For 12 crystals that contain silicon, the maximum atomic spin moments were calculated with PBEsol, using SIESTA, and are listed in the table. Before these calculations, each structure was relaxed with r2SCAN. A note on the mass column. No calculation is needed for it. It comes from the chemical formula alone.

| crystal | structure | mean atomic mass (u) | max. spin moment of an atom (μB) |
|---|---|---|---|
| VSiO4 | I4_1md | 23.84 | 0.980 |
| TiCrSiC3 | P3m1 | 27.33 | 1.809 |
| Ti6VSiC4 | P-6m2 | 34.52 | 0.955 |
| Fe2PtSi | F-43m | 83.71 | 2.820 |
| Ru2Si | P6_3/mmc | 76.74 | 0.000 |
| VPtSi | Pnma | 91.37 | 0.800 |
| Hf6VSiC4 | P-6m2 | 99.83 | 1.298 |
| Nb3Co3Si2Ge | P-6 | 64.92 | 0.316 |
| TiNbSiGeO8 | I-4m2 | 30.79 | 0.633 |
| LuTiSi2O7 | C2/c | 35.55 | 0.930 |
| Ta6VSiC4 | P-6m2 | 101.06 | 1.554 |
| Cu2SiO4 | I-42m | 31.31 | 0.001 |

Now compare mean atomic mass and maximum atomic spin moment. In this table there is no clear relation between them. In this set, Fe2PtSi has the largest maximum atomic spin moment: 2.820 μB. Ru2Si lies at the other end, with 0.000 μB.